## A look at minimum direct gap, longitudinal speed of sound and Poisson's ratio in crystals that contain arsenic

For 12 crystals that contain arsenic, we calculated the minimum direct gap, longitudinal speed of sound and Poisson's ratio with PBEsol, using the unnamed plane-wave code, and gathered the results in the table.

| crystal | minimum direct gap (eV) | longitudinal speed of sound (km/s) | Poisson's ratio |
|---|---|---|---|
| Ca4As2O (I4/mmm) | 1.335 | 5.858 | 0.212 |
| Ru3OsAs8 (C2/m) | 0.672 | 6.021 | 0.221 |
| Ga7AsP6 (Cm) | 1.552 | 5.904 | 0.241 |
| Al2Ga2InAs5 (Imm2) | 0.647 | 4.957 | 0.265 |
| Al5Sb2As3 (Imm2) | 0.660 | 5.249 | 0.269 |
| Al3As2P (Imm2) | 1.470 | 6.341 | 0.271 |
| ZnAl4As4Se (R3m) | 1.485 | 5.457 | 0.275 |
| Al2In2As3P (Pm) | 0.759 | 4.953 | 0.281 |
| K4CdAsP (R3m) | 0.841 | 3.357 | 0.288 |
| Al4CdAs4S (R3m) | 1.451 | 5.403 | 0.288 |
| KNa2AsO4 (I-42m) | 3.872 | 4.765 | 0.295 |
| ScZnAsSe (R3m) | 1.668 | 4.076 | 0.403 |

No crystal in the table exceeds the longitudinal speed of sound of Al3As2P, at 6.341 km/s, and none falls below that of K4CdAsP, at 3.357 km/s. Crystals with a higher longitudinal speed of sound tend to have a lower Poisson's ratio, though not in every case.

Not every crystal fits. Al3As2P has a longitudinal speed of sound of 6.341 km/s and Ca4As2O one of 5.858 km/s, so the longitudinal speed of sound of Al3As2P is higher. Yet the Poisson's ratio of Al3As2P is higher: 0.271 against 0.212. The same thing happens with ZnAl4As4Se and Al2Ga2InAs5. With 5.457 km/s, ZnAl4As4Se has the higher longitudinal speed of sound of the two (Al2Ga2InAs5 has 4.957 km/s), and still its Poisson's ratio is higher, at 0.275 against 0.265 for Al2Ga2InAs5.